Table of band gaps for crystals that contain aluminium

We computed the band gaps of 13 crystals that contain aluminium at the WC level in GPAW, and the table gathers the values. Before the calculations reported here, each structure was relaxed with PBE. We include the mean atomic mass for reference. It is obtained from the formula, not computed.

| crystal | structure | mean atomic mass (u) | band gap (eV) |
|---|---|---|---|
| Al2GaInN4 | P1 | 37 | 1.8 |
| TiAl2Co2W | Imm2 | 67 | 0.0 |
| AlIn2P3 | I-4m2 | 58 | 1.0 |
| Al3GaB2As6 | Cm | 52 | 0.3 |
| AlGa5P6 | P31m | 47 | 1.3 |
| Al3In3Ni2 | P2/m | 68 | 0.0 |
| AlP | zinc blende | 29 | 1.5 |
| Sr2NbAlO6 | P4/mmm | 39 | 0.5 |
| AlGaBN3 | C222_1 | 25 | 2.9 |
| AlIn5P6 | Pm | 66 | 0.6 |
| AlInBi2 | R-3m | 140 | 0.0 |
| Al5AsP4 | I-4 | 33 | 1.5 |
| AlInSe3 | R-3c | 76 | 0.0 |

On the whole, the mean atomic mass falls as the band gap rises. One departure concerns AlIn2P3 and Sr2NbAlO6. With 1.0 eV, AlIn2P3 has a larger band gap than Sr2NbAlO6 with 0.5 eV, but its mean atomic mass is higher: 58 u compared with 39 u. A second exception is AlIn5P6, which has a larger band gap than Al3GaB2As6 (0.6 eV against 0.3 eV), yet its mean atomic mass is higher than that of Al3GaB2As6 (66 u against 52 u). The mean band gap is 1.6 eV among the 4 entries that contain gallium and 0.6 eV among those that do not.